Below are volume per atom and density for 11 crystals of space group P-3m1. The values were computed with rVV10, using VASP. Mean atomic masses are taken from the formulas, not from the calculations.

| crystal | mean atomic mass (u) | volume per atom (Å³) | density (g/cm³) |
|---|---|---|---|
| TiVS4 | 37.8 | 18.672 | 3.365 |
| Ni2RuSi6 | 43.0 | 14.308 | 4.990 |
| ZrVS4 | 45.1 | 20.504 | 3.650 |
| NbSn3S8 | 58.8 | 23.158 | 4.216 |
| HfVS4 | 59.6 | 20.390 | 4.855 |
| Lu2Ge2O5 | 63.9 | 14.408 | 7.365 |
| NbSnSe2S2 | 72.3 | 23.097 | 5.196 |
| WTeSe | 130.1 | 24.091 | 8.970 |
| GeBi4Te7 | 150.1 | 34.965 | 7.131 |
| Pb2Bi2Te5 | 163.4 | 36.856 | 7.361 |
| BiTe | 168.3 | 36.526 | 7.651 |

The highest density belongs to WTeSe, at 8.970 g/cm³. The lowest belongs to TiVS4, at 3.365 g/cm³. In most cases, the higher the density, the higher the mean atomic mass. Compare Ni2RuSi6 and NbSn3S8: density 4.990 g/cm³ against 4.216 g/cm³, mean atomic mass 43.0 u against 58.8 u. Here the higher density comes with a mean atomic mass that is lower. Volume per atom: 23.158 Å³ for NbSn3S8, 14.308 Å³ for Ni2RuSi6. This explains why NbSn3S8 is less dense than Ni2RuSi6 despite its heavier atoms, because density equals mean atomic mass over volume per atom. Likewise, Lu2Ge2O5 has a higher density than GeBi4Te7 (7.365 g/cm³ against 7.131 g/cm³) and still a lower mean atomic mass (63.9 u against 150.1 u). The density of GeBi4Te7 is below that of Lu2Ge2O5 while its mean atomic mass is higher. Density is mean atomic mass divided by volume per atom, and the atoms of GeBi4Te7 take up more room (34.965 Å³ against 14.408 Å³). Similar density, different mean atomic mass: Lu2Ge2O5 (7.365 g/cm³, 63.9 u) and Pb2Bi2Te5 (7.361 g/cm³, 163.4 u). Down one group, with the other element fixed, the density increases step by step: TiVS4 3.365 g/cm³, ZrVS4 3.650 g/cm³, HfVS4 4.855 g/cm³.